For 10 crystals that contain bismuth, the density and maximum zone-centre phonon frequency without LO shift were calculated with MACE-MPA-0+D3(BJ). The calculations were performed with MACE, and the results are collected in the table. The column for the mean atomic mass contains no calculated results, since this quantity is determined by the formula.

```
crystal             mean atomic mass (u)  density (g/cm³)  max. phonon at Γ, no LO shift (cm⁻¹)
BiS2 (C2/m)                         91.0            6.538                                481.87
LiBiO3 (R-3c)                       52.8            7.203                                653.79
Bi4Te4SeS (P2/m)                   145.7            7.683                                197.12
Lu2GaBiO6 (P-6m2)                   72.5            8.675                                719.12
Sr2TaBiO6 (P2_1/c)                  66.1            7.414                                725.69
BiPTe2 (P3m1)                      123.8            7.281                                228.01
LiZr2BiO6 (Pmm2)                    49.4            5.653                                766.30
BiSbI6 (P312)                      136.5            5.447                                160.80
CaTaBiO6 (F-43m)                    58.4            6.525                                872.90
BiSb3Te4Se2 (Cm)                   124.3            6.769                                178.65
```

The highest maximum zone-centre phonon frequency without LO shift in the table is found for CaTaBiO6, at 872.90 cm⁻¹, and the lowest for BiSbI6, at 160.80 cm⁻¹. Where the mean atomic mass is higher, the maximum zone-centre phonon frequency without LO shift is mostly lower. One deviation from the trend is found when Sr2TaBiO6 is compared with LiBiO3: with a higher mean atomic mass (66.1 u against 52.8 u), Sr2TaBiO6 nevertheless has a maximum zone-centre phonon frequency without LO shift that is higher (725.69 cm⁻¹ against 653.79 cm⁻¹). A mean maximum zone-centre phonon frequency without LO shift of 747.56 cm⁻¹ is obtained for the 5 crystals that contain oxygen, compared with 249.29 cm⁻¹ for the rest.